### Calculated maximum gap near the Fermi level, substitution energy and change in volume per atom of antimony-doped crystals

Each of the 11 antimony-doped crystals below is given with its maximum gap near the Fermi level, substitution energy and change in volume per atom. These were calculated with PBEsol in the unnamed code.

```json
[
  {"crystal": "Si9Ge5", "crystal structure": "R3m", "defect": "Sb-doped, cell of 42 atoms", "max. gap near the Fermi level (eV)": 0.43, "substitution energy (eV)": 1.07, "change in volume (%)": 0.9},
  {"crystal": "MgSiO3", "crystal structure": "C2/c", "defect": "Sb-doped, cell of 60 atoms", "max. gap near the Fermi level (eV)": 2.42, "substitution energy (eV)": 6.54, "change in volume (%)": 2.6},
  {"crystal": "BeCd3S4", "crystal structure": "P-43m", "defect": "Sb-doped, cell of 32 atoms", "max. gap near the Fermi level (eV)": 0.80, "substitution energy (eV)": 2.97, "change in volume (%)": 2.3},
  {"crystal": "Zn3CdSO3", "crystal structure": "Pm", "defect": "Sb-doped, +1.5% biaxial strain in the (001) plane, cell of 32 atoms", "max. gap near the Fermi level (eV)": 0.93, "substitution energy (eV)": 1.05, "change in volume (%)": 1.2},
  {"crystal": "CaP", "crystal structure": "P-62m", "defect": "Sb-doped, cell of 72 atoms", "max. gap near the Fermi level (eV)": 0.24, "substitution energy (eV)": 0.81, "change in volume (%)": 0.9},
  {"crystal": "MgSnO3", "crystal structure": "R-3", "defect": "Sb-doped, cell of 40 atoms", "max. gap near the Fermi level (eV)": 1.35, "substitution energy (eV)": 5.81, "change in volume (%)": 3.6},
  {"crystal": "Hf3TiO8", "crystal structure": "P-43m", "defect": "Sb-doped, cell of 48 atoms", "max. gap near the Fermi level (eV)": 2.62, "substitution energy (eV)": 6.67, "change in volume (%)": 1.3},
  {"crystal": "InP", "crystal structure": "wurtzite", "defect": "Sb-doped, cell of 36 atoms", "max. gap near the Fermi level (eV)": 0.48, "substitution energy (eV)": 0.60, "change in volume (%)": 1.8},
  {"crystal": "Si3N4", "crystal structure": "P6_3/m", "defect": "Sb-doped, cell of 42 atoms", "max. gap near the Fermi level (eV)": 1.83, "substitution energy (eV)": 6.81, "change in volume (%)": 2.8},
  {"crystal": "AlN", "crystal structure": "zinc blende", "defect": "Sb-doped, cell of 54 atoms", "max. gap near the Fermi level (eV)": 2.48, "substitution energy (eV)": 7.05, "change in volume (%)": 2.3},
  {"crystal": "Ta2O5", "crystal structure": "C2/c", "defect": "Sb-doped, cell of 28 atoms", "max. gap near the Fermi level (eV)": 2.91, "substitution energy (eV)": 5.38, "change in volume (%)": -0.3}
]
```

- In general, the larger the maximum gap near the Fermi level, the higher the substitution energy.
- An exception is Sb-doped Ta2O5. It has a larger maximum gap near the Fermi level than Sb-doped Si3N4 (2.91 eV and 1.83 eV), yet a lower substitution energy (5.38 eV and 6.81 eV).
- Sb-doped AlN has the highest substitution energy in the table, 7.05 eV. Sb-doped InP has the lowest substitution energy, 0.60 eV.